### Computed lattice parameter a, band gap and density for crystals with the zinc-blende structure

The table lists the lattice parameter a, band gap and density of 6 crystals with the zinc-blende structure, calculated with PBEsol+D3(BJ) in Quantum ESPRESSO 7.5. The mean atomic mass is fixed by the formula of each crystal.

<table>
<tr><th>crystal</th><th>mean atomic mass (u)</th><th>a (Å)</th><th>band gap (eV)</th><th>density (g/cm³)</th></tr>
<tr><td>CuBr</td><td>71.72</td><td>5.52</td><td>0.5</td><td>5.7</td></tr>
<tr><td>InP</td><td>72.90</td><td>5.81</td><td>0.7</td><td>4.9</td></tr>
<tr><td>BP</td><td>20.89</td><td>4.49</td><td>1.1</td><td>3.1</td></tr>
<tr><td>AlP</td><td>28.98</td><td>5.42</td><td>1.4</td><td>2.4</td></tr>
<tr><td>GaP</td><td>50.35</td><td>5.39</td><td>1.4</td><td>4.3</td></tr>
<tr><td>GaN</td><td>41.87</td><td>4.47</td><td>1.8</td><td>6.2</td></tr>
</table>

The lattice parameter a ranges from 4.47 Å for GaN to 5.81 Å for InP. Crystals with a larger band gap tend to have a smaller lattice parameter a. An exception appears when AlP is compared with BP. With a band gap of 1.4 eV against 1.1 eV, AlP has the larger band gap, while its lattice parameter a (5.42 Å) is larger than that of BP (4.49 Å).

With PBEsol+D3(BJ), calculated band gaps are usually too small compared with measurement.